The density, refractive index and static permittivity in the following table were computed in VASP 6.6.1 with PBEsol, for 10 crystals that contain aluminium.

| crystal | structure | density (g/cm³) | long-wavelength refractive index | static relative permittivity |
|---|---|---|---|---|
| AlH3 | Fd-3m | 1.089 | 1.90 | 7.7 |
| Al3GaH12 | R-3m | 1.451 | 2.03 | 9.8 |
| Al3AsP2 | Cc | 2.838 | 2.95 | 10.9 |
| CaAl2SnO6 | R-3 | 4.130 | 1.79 | 9.0 |
| Al3InN4 | P3m1 | 4.487 | 2.32 | 9.8 |
| Al3InO6 | C2/m | 4.495 | 1.86 | 10.5 |
| ScAlSb2O6 | R3m | 5.333 | 2.26 | 15.2 |
| Sc2AlInN4 | P2/m | 5.494 | 2.92 | 50.7 |
| Zn2AlGa2InO8 | C2/m | 5.960 | 2.04 | 11.1 |
| ScAl2BiO6 | R3 | 6.462 | 2.31 | 27.8 |

- ScAl2BiO6 has the highest density in the table, 6.462 g/cm³, and AlH3 the lowest, 1.089 g/cm³.
- As a rule, a higher density goes with a higher static permittivity in this table, with some exceptions.
- Compare Al3InN4 and Al3AsP2: the density is higher for Al3InN4 (4.487 g/cm³, against 2.838 g/cm³), but the static permittivity is lower (9.8, against 10.9).
- The 3 crystals that contain scandium have a mean density of 5.763 g/cm³, the others one of 3.493 g/cm³.